The table below gives the effective hole mass, density, mean nearest-neighbour distance and effective electron mass of 10 crystals of three elements, which I calculated with LDA in Quantum ESPRESSO.

| crystal | structure | hole mass (mₑ) | density (g/cm³) | mean nearest-neighbour distance (Å) | electron mass (mₑ) |
|---|---|---|---|---|---|
| LaPtSb | half-Heusler | 0.076 | 9.997 | 2.91 | 0.03 |
| Al2InSb3 | Imm2 | 0.134 | 4.930 | 2.66 | 0.06 |
| Zn2HgS3 | P3m1 | 0.260 | 5.795 | 2.32 | 0.09 |
| CdPbTe2 | R3m | 0.418 | 6.239 | 2.85 | 0.40 |
| InBN2 | P3m1 | 0.438 | 6.333 | 1.69 | 0.21 |
| KYS2 | R-3m | 0.510 | 3.321 | 2.81 | 0.51 |
| Al5GaN6 | P31m | 0.701 | 3.843 | 1.88 | 0.31 |
| RbLaS2 | R-3m | 0.714 | 4.171 | 2.97 | 0.59 |
| Li4I3Br | Pm-3m | 0.757 | 4.378 | 2.85 | 0.32 |
| AlB3N4 | P-6m2 | 1.207 | 2.295 | 1.55 | 0.65 |

I find the largest value of effective electron mass for AlB3N4, 0.65 mₑ, and the smallest for LaPtSb, 0.03 mₑ. I see a general tendency for effective hole mass and effective electron mass to increase together. Al5GaN6 goes against this. Its effective hole mass is larger than that of CdPbTe2 (0.701 mₑ against 0.418 mₑ), yet its effective electron mass is smaller (0.31 mₑ against 0.40 mₑ). Li4I3Br and KYS2 likewise go against the tendency. Although Li4I3Br has the larger effective hole mass of the two, at 0.757 mₑ versus 0.510 mₑ for KYS2, its effective electron mass of 0.32 mₑ is smaller than that of KYS2, which is 0.51 mₑ. Al5GaN6 and RbLaS2 have nearly the same effective hole mass (0.701 mₑ and 0.714 mₑ) but clearly different effective electron mass (0.31 mₑ and 0.59 mₑ).

I expect the volumes from LDA to be slightly too small and the densities therefore slightly too high.